For 12 crystals of space group Cm, shear modulus and density were calculated with PET-OMat-S using UPET. The results are given below.

\begin{tabular}{lrr}
\hline
crystal & shear modulus (GPa) & density (g/cm³) \\
\hline
Cs4Sb3AsP2 & 5 & 3.7 \\
MgZnCd6Se5S3 & 17 & 4.8 \\
ZnCdHgS3 & 21 & 5.4 \\
GaIn3Sb3As & 22 & 5.4 \\
TaNb2Co3 & 33 & 10.4 \\
Al2In6SbN7 & 36 & 6.1 \\
Nb3W4 & 76 & 14.2 \\
TaNbP4 & 89 & 6.8 \\
Al3NiRu3 & 90 & 7.9 \\
ZrHf2Ti2N5 & 136 & 9.2 \\
Nb3W3C5 & 141 & 11.4 \\
CrW2MoN4 & 210 & 12.2 \\
\hline
\end{tabular}

A higher shear modulus mostly goes with a higher density in this table. TaNbP4 and TaNb2Co3 do not follow this tendency. TaNbP4 has the higher shear modulus (89 GPa against 33 GPa), but its density is lower (6.8 g/cm³ against 10.4 g/cm³). Nb3W4 has the highest density, at 14.2 g/cm³. Cs4Sb3AsP2 has the lowest, at 3.7 g/cm³.